## Results for point defects in crystals that contain copper: maximum shift of a host atom and defect formation energy

Listed below are the maximum shift of a host atom and defect formation energy of 8 point defects in crystals that contain copper. All values were calculated at the PET-OMat-S level, with UPET used throughout.

| crystal | crystal structure | defect | max. shift of a host atom (Å) | defect formation energy (eV) |
|---|---|---|---|---|
| Al2CuS4 | – | Al vacancy (4-fold site), sheet, cell of 27 atoms | 0.20 | 3.0 |
| Al3Cu | P-3m1 | Al vacancy (next to 9 Al and 3 Cu), cell of 35 atoms | 0.04 | 0.6 |
| FeCu2GeS4 | I-42m | Cu vacancy, cell of 31 atoms | 0.08 | 0.4 |
| Zr4CuHg | P4/mmm | Cu-on-Hg antisite, cell of 24 atoms | 0.06 | 0.4 |
| CaCuSb | P6_3/mmc | H interstitial, cell of 25 atoms | 0.28 | 0.3 |
| AlNiCu | P3m1 | Cu-on-Ni antisite, cell of 27 atoms | 0.03 | 0.3 |
| Al2CuAg2 | Immm | Cu-on-Al antisite, cell of 35 atoms | 0.11 | 0.1 |
| SrCu4As2 | R-3m | Cu vacancy (next to 4 As and 6 Cu), cell of 27 atoms | 0.17 | 0.1 |

No systematic dependence of the defect formation energy on the maximum shift of a host atom can be discerned from these data. The largest maximum shift of a host atom in the table is found for the H interstitial in CaCuSb (0.28 Å), and the smallest for the Cu-on-Ni antisite in AlNiCu (0.03 Å).